# Calculated minimum direct gap and effective hole mass of crystals that contain tungsten

Each row of the table belongs to one of 10 crystals that contain tungsten and gives minimum direct gap and effective hole mass, calculated with rev-vdW-DF2 in Quantum ESPRESSO 7.5.

| crystal | minimum direct gap (eV) | hole mass (mₑ) |
|---|---|---|
| WMo3O8 (P-6m2) | 1.31 | 0.6 |
| Hg2WO4 (C2/c) | 1.77 | 0.6 |
| WMo3S8 (P-6m2) | 1.53 | 0.8 |
| WMo3Se4S4 (Pm) | 1.08 | 0.9 |
| W2Mo2TeSe7 (Pm) | 1.19 | 1.0 |
| W4Se7S (P3m1) | 1.08 | 1.1 |
| WS3 (P-42_1m) | 1.12 | 1.1 |
| WMo3Te4S4 (Pm) | 1.04 | 1.3 |
| W2Mo2TeSe7 (P3m1) | 0.86 | 1.5 |
| WMo3Te6Se2 (Cm) | 0.94 | 1.8 |

- Of the crystals in the table, Hg2WO4 has the largest minimum direct gap, 1.77 eV, and W2Mo2TeSe7 (P3m1) the smallest minimum direct gap, 0.86 eV.
- In most cases, the effective hole mass is smaller where the minimum direct gap is larger.
- WS3 runs against this: its minimum direct gap is larger than that of WMo3Se4S4 (1.12 eV against 1.08 eV), yet its effective hole mass, 1.1 mₑ, is larger than the 0.9 mₑ of WMo3Se4S4.
- A mean minimum direct gap of 1.03 eV belongs to the 5 crystals that contain selenium. For the remaining crystals it is 1.35 eV.